The table below lists 16 point defects in crystals that contain silicon with their distance to the site's neighbours and change in volume per atom. All of these values come from PBEsol calculations run in the unnamed plane-wave code.

```
crystal,crystal structure,defect,mean distance to neighbours (Å),change in volume (%)
LaMnSi2,Cmcm,"Gd-doped, −1% biaxial strain in the (010) plane, cell of 32 atoms",3.1357,-0.57
V3Si,P4_2/mmc,"4.17% Ta, +1.5% biaxial strain in the (001) plane",2.7530,0.84
CrCoSi2,P2_1,25% Sn,2.7178,10.93
RuSi,P2_13,"Tc-doped, cell of 32 atoms",2.6869,0.20
MoSi2,P6_222,"Zr-doped, cell of 27 atoms",2.6676,2.21
HfTi7Si8,Pm,6.25% Al,2.6283,0.80
Si3Ge,P3m1,"In-doped, cell of 64 atoms",2.5190,0.85
HfNiSi2,Pmn2_1,12.5% Pd,2.5130,1.29
CoSi2,fluorite,"Ag-doped, cell of 24 atoms",2.4991,3.79
SmMn2Si2,I4/mmm,"10% Mo, −3% biaxial strain in the (001) plane",2.4640,1.12
NiSi2,fluorite,"Co-doped, cell of 48 atoms",2.3083,-0.36
SiC,R3m,12.5% Li,2.2124,3.98
SiGe2SnO8,Cmm2,25% Ga,1.9772,1.08
ZrSiO4,Imm2,"25% Sb, −1.5% biaxial strain in the (110) plane",1.9649,-1.21
Si3C5,P-43m,"Ge-doped, cell of 64 atoms",1.9214,2.52
Si3C,Imm2,1.85% B,1.6964,-1.30
```

Knowing the change in volume per atom of a crystal here doesn't let you guess its distance to the site's neighbours. There is no clear pattern between them. The change in volume per atom is largest for CrCoSi2 with 25% Sn (10.93 %) and smallest for Si3C with 1.85% B (-1.30 %).